## Crystals of space group R-3m: calculated mean nearest-neighbour distance and formation energy

For 15 crystals of space group R-3m, the mean nearest-neighbour distance and formation energy were calculated with SevenNet-0 using SevenNet, and the results are collected in the table. Unlike the other columns, the mean atomic mass did not come from the calculations. It followed directly from the formula.

```
crystal      mean atomic mass (u)  mean nearest-neighbour distance (Å)  formation energy (eV/atom)
MgAl                           26                                3.001                       0.029
Pd3GePb2                      134                                2.743                      -0.271
IrRu3                         124                                2.694                       0.049
CdZnS2                         60                                2.621                      -0.497
Al7Mo6                         59                                2.557                      -0.177
TaCo2Ni                        89                                2.486                      -0.317
ZnBeS2                         35                                2.395                      -0.513
Co3RuSi8                       42                                2.323                      -0.450
Co3Sn2S2                       68                                2.314                      -0.374
GaInN2                         53                                2.233                       0.111
Ta8C5                         116                                2.205                      -0.644
TiMoC2                         42                                2.175                      -0.547
Ti4WC5                         44                                2.163                      -0.772
Ca3Ta4SnO14                    54                                2.074                      -2.877
Sr3Nb2O8                       44                                2.013                      -2.863
```

On the whole, the formation energy was higher where the mean nearest-neighbour distance was larger, although the tendency was not strict. Comparing CdZnS2 with GaInN2 went against the tendency: the mean nearest-neighbour distance of CdZnS2 was larger (2.621 Å against 2.233 Å), yet its formation energy was lower (-0.497 eV/atom against 0.111 eV/atom). In this set, the mean nearest-neighbour distance was largest for MgAl, with 3.001 Å, and smallest for Sr3Nb2O8, with 2.013 Å.